The table lists the formation energy and net spin moment per atom of 9 crystals of space group I4/mmm, calculated with PBE in VASP 6.6.1.

```
crystal,formation energy (eV/atom),net moment per atom (μB)
SrCaFe2O4,-1.957,0.8
ZrHf2Cr2N5,-1.204,0.5
SmGa2Pd2,-0.737,1.2
Ti4Fe4Si7,-0.684,0.1
HfCr2Pd9,-0.333,0.0
MnGaNi2,-0.301,1.0
Lu12Fe2Pb3,-0.231,0.1
Fe4Co3Ni,-0.020,2.1
HfCd8Co4,0.216,0.4
```

The table shows no clear relation between formation energy and net spin moment per atom. HfCd8Co4 has the highest formation energy in the table (0.216 eV/atom), and SrCaFe2O4 has the lowest formation energy (-1.957 eV/atom).